Calculated maximum zone-centre phonon frequency without LO shift and elastic constant C44 for crystals that contain nickel

For 9 crystals that contain nickel we computed the maximum zone-centre phonon frequency without LO shift and elastic constant C44 with PBEsol in VASP, and the results are collected in the table.

| crystal | max. phonon at Γ, no LO shift (cm⁻¹) | C44 (GPa) |
|---|---|---|
| CdNiSn2 (P-3m1) | 198.76 | 39.60 |
| NiO (rock salt) | 336.78 | 48.11 |
| NiAsSe (P2_13) | 253.39 | 53.63 |
| Ti2NiW (P4/mmm) | 305.27 | 63.96 |
| NiSi2 (fluorite) | 330.02 | 75.62 |
| HfNiSn (half-Heusler) | 230.44 | 78.84 |
| NiIr3 (P-6m2) | 260.67 | 92.06 |
| MnFeNiPd (P4mm) | 266.09 | 107.97 |
| NiRu2 (P-62m) | 273.81 | 116.80 |

We looked for a trend between the elastic constant C44 and the maximum zone-centre phonon frequency without LO shift here and found none worth stating. The highest elastic constant C44 belongs to NiRu2 (116.80 GPa), the lowest elastic constant C44 to CdNiSn2 (39.60 GPa).